## Computed density, formation energy and mean nearest-neighbour distance for a set of crystals that contain iodine

We calculated the density, formation energy and mean nearest-neighbour distance of 13 crystals that contain iodine with revPBE+D3(BJ) as implemented in SIESTA 5.4.2, and the values are collected in the table. The mean atomic mass column was determined from the composition alone and did not depend on the calculations.

```
crystal,density (g/cm³),formation energy (eV/atom),mean atomic mass (u),mean nearest-neighbour distance (Å)
Ag2HgI4 (I-4),6.074,-0.51,132,2.855
CsPbI2Br (Pmmm),5.122,-1.61,135,3.285
CsPbI3 (P4/mbm),4.935,-1.50,144,3.340
Cs2GePbI6 (P4/m),4.807,-1.42,131,3.209
CsPbI2Br (P4/mmm),4.800,-1.61,135,3.296
Cs2SnPbI6 (P4/mmm),4.693,-1.54,135,3.346
CsGeI3 (P4/mbm),4.654,-1.35,117,3.183
Cs2SnPbI5Br (Pmmm),4.637,-1.56,131,3.298
Cs2IBrO6 (Cm),4.605,-0.98,57,2.076
Cs2SnPbI4Br2 (Pmmm),4.601,-1.59,126,3.280
Cs2SnPbIBr5 (Pmmm),4.466,-1.69,112,3.156
RbIO3 (R3m),4.454,-0.92,52,2.141
Rb2ICl (P4/mmm),3.776,-2.15,83,3.575
```

Of the crystals in the table, Ag2HgI4 had the highest density (6.074 g/cm³) and Rb2ICl the lowest density (3.776 g/cm³). Crystals with a higher density generally had a higher mean atomic mass, although the trend was not strict.

The trend was broken by Ag2HgI4 and CsPbI3: although the density was higher for Ag2HgI4 (6.074 g/cm³) than for CsPbI3 (4.935 g/cm³), the mean atomic mass of Ag2HgI4 was lower, at 132 u against 144 u. The lower density of CsPbI3 compared with Ag2HgI4, despite its heavier atoms, is explained by the volume per atom: 48.51 Å³ for CsPbI3 against 36.09 Å³ for Ag2HgI4. The crystals Cs2SnPbI5Br and Cs2IBrO6 had nearly the same density (4.637 g/cm³ and 4.605 g/cm³) but clearly different values of mean atomic mass (131 u and 57 u).